Calculations with PBE in VASP 6.6.1 provide the ionisation energy, minimum direct gap and electron affinity of 8 films that contain oxygen, which are given in the table below.

| crystal | crystal structure | film | ionisation energy (eV) | minimum direct gap (eV) | electron affinity (eV) |
|---|---|---|---|---|---|
| Mg2ZnO3(001) | – | 9 Å, Mg at the surface | 4.373 | 1.30 | 3.07 |
| InCuO2(11-20) | R-3m | 5.0 Å | 4.693 | 0.33 | 4.37 |
| Rh2O3(0001) | R-3c | 9.3 Å | 4.983 | 0.45 | 4.54 |
| TaNbO5(010) | Cm | 7.7 Å | 6.482 | 2.86 | 4.00 |
| LaTiTaO6(11-20) | P312 | 7.9 Å | 6.565 | 2.74 | 3.85 |
| ScTaO4(001) | P2/c | 5.1 Å | 6.818 | 2.95 | 3.86 |
| GeO2(100) | Pbcn | 8.8 Å | 8.363 | 1.81 | 6.70 |
| CO2(101) | P4_12_12 | 9.9 Å | 9.445 | 4.71 | 4.76 |

The minimum direct gap is largest for CO2(101), at 4.71 eV, and smallest for InCuO2(11-20), at 0.33 eV. A tendency can be seen in the table: a larger minimum direct gap mostly comes with a higher ionisation energy. Compare TaNbO5(010) with GeO2(100). The minimum direct gap is larger for TaNbO5(010) (2.86 eV, against 1.81 eV), while the ionisation energy of TaNbO5(010) is lower (6.482 eV, against 8.363 eV).